The numbers in this table are calculated, not measured: minimum optical phonon frequency, bulk modulus, Young's modulus and Poisson's ratio for 13 crystals that contain sulfur, from LDA runs in SIESTA.

<table>
<tr><th>crystal</th><th>structure</th><th>min. optical phonon at Γ (cm⁻¹)</th><th>bulk modulus (GPa)</th><th>Young's modulus (GPa)</th><th>Poisson's ratio</th></tr>
<tr><td>BaSnSO6</td><td>F-43m</td><td>-170.4</td><td>152.22</td><td>241</td><td>0.24</td></tr>
<tr><td>HfPtS4</td><td>P2/m</td><td>-98.4</td><td>49.39</td><td>75</td><td>0.25</td></tr>
<tr><td>GeSb2Te2S2</td><td>R3m</td><td>41.2</td><td>48.15</td><td>72</td><td>0.25</td></tr>
<tr><td>TaMoS4</td><td>Pmmn</td><td>27.3</td><td>67.21</td><td>100</td><td>0.25</td></tr>
<tr><td>PtSnS4</td><td>P-3m1</td><td>44.0</td><td>59.06</td><td>86</td><td>0.26</td></tr>
<tr><td>ReSeS</td><td>P-3m1</td><td>26.2</td><td>63.00</td><td>86</td><td>0.27</td></tr>
<tr><td>TiSnSe2S2</td><td>P2/m</td><td>56.2</td><td>49.92</td><td>61</td><td>0.30</td></tr>
<tr><td>AlGaS3</td><td>R32</td><td>100.1</td><td>103.10</td><td>120</td><td>0.31</td></tr>
<tr><td>Zn2HgS3</td><td>R3m</td><td>33.5</td><td>73.67</td><td>67</td><td>0.35</td></tr>
<tr><td>MgZn2SeS2</td><td>I-4m2</td><td>64.2</td><td>77.59</td><td>65</td><td>0.36</td></tr>
<tr><td>Zn5Hg2TeS6</td><td>R3m</td><td>16.1</td><td>73.11</td><td>59</td><td>0.37</td></tr>
<tr><td>LiAuS2</td><td>Pnnm</td><td>12.5</td><td>52.79</td><td>40</td><td>0.37</td></tr>
<tr><td>ZnCdHgS3</td><td>P3m1</td><td>20.0</td><td>79.99</td><td>44</td><td>0.41</td></tr>
</table>

The minimum optical phonon frequency of AlGaS3 is highest in the table at 100.1 cm⁻¹, while that of BaSnSO6 is lowest at -170.4 cm⁻¹. There is no obvious pattern linking minimum optical phonon frequency to Poisson's ratio among these crystals. In the phonon table below, any negative frequency is an imaginary frequency. Where one shows up, the structure isn't stable as it is.